## Calculated Debye temperature, elastic constant C33, mean nearest-neighbour distance and c-axis thermal expansion coefficient at 300 K for crystals of space group P6_3/mmc

Let's look at 6 crystals of space group P6_3/mmc. We use Quantum ESPRESSO with PBEsol to calculate their Debye temperature, elastic constant C33, mean nearest-neighbour distance and c-axis thermal expansion coefficient at 300 K, and the table sums them up.

| crystal | elastic Debye temperature (K) | C33 (GPa) | mean nearest-neighbour distance (Å) | c-axis thermal expansion coefficient at 300 K (×10⁻⁶/K) |
|---|---|---|---|---|
| KZnAs | 285.3 | 41.52 | 2.7817 | 45 |
| La | 169.3 | 62.96 | 3.6321 | 19 |
| LiNbO2 | 675.5 | 254.85 | 2.1101 | 18 |
| Na3Sb | 231.6 | 48.08 | 3.1065 | 17 |
| KNbO2 | 601.4 | 298.83 | 2.2548 | 13 |
| AlCuO2 | 623.2 | 587.25 | 1.8680 | 1 |

Debye temperature and mean nearest-neighbour distance tend to pull in opposite directions here: a higher Debye temperature usually comes with a smaller mean nearest-neighbour distance. Not every pair follows it. LiNbO2 has a Debye temperature of 675.5 K and AlCuO2 one of 623.2 K, but the mean nearest-neighbour distance of LiNbO2 is 2.1101 Å, which is larger than the 1.8680 Å of AlCuO2. The mean nearest-neighbour distance runs from 1.8680 Å for AlCuO2 up to 3.6321 Å for La.